## Calculated densities of states near the Fermi level for crystals that contain carbon

Listed here are 9 crystals that contain carbon with their densities of states near the Fermi level, as calculated with PBEsol+SOC in VASP 6.6.1. The structures used here had been relaxed beforehand with PBEsol, not with the method of the calculations themselves. Of the quantities listed, only the mean atomic mass is not a calculated value, because it is given by the formula.

```
crystal	DOS within 0.2 eV of the Fermi level (states/eV per atom)	mean atomic mass (u)
Si4Ge4SnC (Cm)	0.08	53.4
Si2Sn3C3 (P3m1)	0.22	56.0
SnGeSiC (P3m1)	0.08	57.9
Zr2HfC3 (P-3m1)	0.14	66.2
Zr2TaC3 (P-3m1)	0.25	66.6
HfGeSnC (P3m1)	0.48	95.5
TaGeSnC (P3m1)	0.47	96.1
GeSnPbC (P3m1)	0.50	102.6
Lu2C (R-3m)	0.77	120.7
```

Where one crystal has a higher density of states near the Fermi level than another, its mean atomic mass is usually higher too. Compare Si2Sn3C3 and SnGeSiC. Although the density of states near the Fermi level of Si2Sn3C3 (0.22 states/eV per atom) is higher than that of SnGeSiC (0.08 states/eV per atom), the mean atomic mass of Si2Sn3C3 (56.0 u) is lower than that of SnGeSiC (57.9 u).